# Computed values for crystals that contain bismuth: band gaps

For 7 crystals that contain bismuth, the band gaps were calculated with G0W0@PBE, using ABINIT, and are collected in the table below. The crystal structures were relaxed beforehand with r2SCAN. Of the listed quantities, the mean atomic mass is the one that does not depend on the calculations, since the formula determines it.

```json
[
  {"crystal": "ZrCoBi", "structure": "half-Heusler", "mean atomic mass (u)": 119.71, "band gap (eV)": 1.19},
  {"crystal": "CaMg2Bi2", "structure": "P-3m1", "mean atomic mass (u)": 101.33, "band gap (eV)": 1.08},
  {"crystal": "CsMgBi", "structure": "P4/nmm", "mean atomic mass (u)": 122.06, "band gap (eV)": 1.00},
  {"crystal": "Li3Bi", "structure": "Fm-3m", "mean atomic mass (u)": 57.45, "band gap (eV)": 0.90},
  {"crystal": "CuAgBi2O4", "structure": "P-6m2", "mean atomic mass (u)": 81.67, "band gap (eV)": 0.90},
  {"crystal": "NaMgBi", "structure": "P4/nmm", "mean atomic mass (u)": 85.42, "band gap (eV)": 0.68},
  {"crystal": "K3Bi", "structure": "Fm-3m", "mean atomic mass (u)": 81.57, "band gap (eV)": 0.68}
]
```

Although CuAgBi2O4 and K3Bi are nearly equal in mean atomic mass, 81.67 u against 81.57 u, they differ clearly in band gap, 0.90 eV against 0.68 eV. There is a general trend in the table. When the mean atomic mass is higher, the band gap is in most cases larger as well. An exception can be seen in NaMgBi and Li3Bi. With a mean atomic mass of 85.42 u against 57.45 u, NaMgBi has the higher mean atomic mass, and still its band gap is smaller: 0.68 eV against 0.90 eV for Li3Bi.